# Crystals that contain nitrogen: bulk modulus, volume per atom, estimated Vickers hardness and longitudinal speed of sound

The table lists bulk modulus, volume per atom, estimated Vickers hardness and longitudinal speed of sound for 6 crystals that contain nitrogen. All values were calculated with CHGNet 0.3.0 in the chgnet package.

```
crystal    structure  bulk modulus (GPa)  volume per atom (Å³)  estimated Vickers hardness (GPa)  longitudinal speed of sound (km/s)
GaInN2        Pmn2_1              135.23                13.681                                 7                                5.47
Si3N4          Fd-3m              244.84                 8.417                                22                               10.50
AlGaIn2N4         Pm              137.94                13.354                                 7                                5.77
Si3N4          I-43d              223.04                 9.751                                19                               10.65
GaIn3N4          R3m              107.31                14.995                                 4                                4.70
Si3N4         P6_3/m              191.95                10.649                                14                               10.05
```

GaIn3N4 has the largest volume per atom in the table, 14.995 Å³. Si3N4 (Fd-3m) has the smallest, 8.417 Å³. The order by volume per atom is the exact reverse of the order by bulk modulus.